Calculated net spin moment per atom, density and mean nearest-neighbour distance of crystals that contain chromium

For 9 crystals that contain chromium, the net spin moment per atom, density and mean nearest-neighbour distance were calculated with PBE, using CP2K 2026.2, and are collected in the following table.

| crystal | structure | net moment per atom (μB) | density (g/cm³) | mean nearest-neighbour distance (Å) |
|---|---|---|---|---|
| NbCrC2 | P4/mmm | 0.555 | 6.8 | 2.16 |
| LiCrF4 | P2/m | 0.500 | 3.3 | 1.93 |
| CrSb2 | Pnn2 | 0.000 | 6.8 | 2.75 |
| K6CrIrF12 | R-3m | 0.150 | 3.3 | 2.26 |
| NaLiCr2F8 | Immm | 0.500 | 3.2 | 1.96 |
| Ta2CrN3 | P-62m | 0.259 | 11.7 | 2.00 |
| ZrCrN2 | P4/mmm | 0.757 | 6.5 | 2.20 |
| Cr2CuSe4 | spinel | 0.744 | 5.6 | 2.45 |
| BaCrO3 | cubic perovskite | 0.400 | 6.3 | 2.15 |

In this table, the density does not follow the net spin moment per atom in any clear way. The net spin moment per atom is largest for ZrCrN2 (0.757 μB) and smallest for CrSb2 (0.000 μB).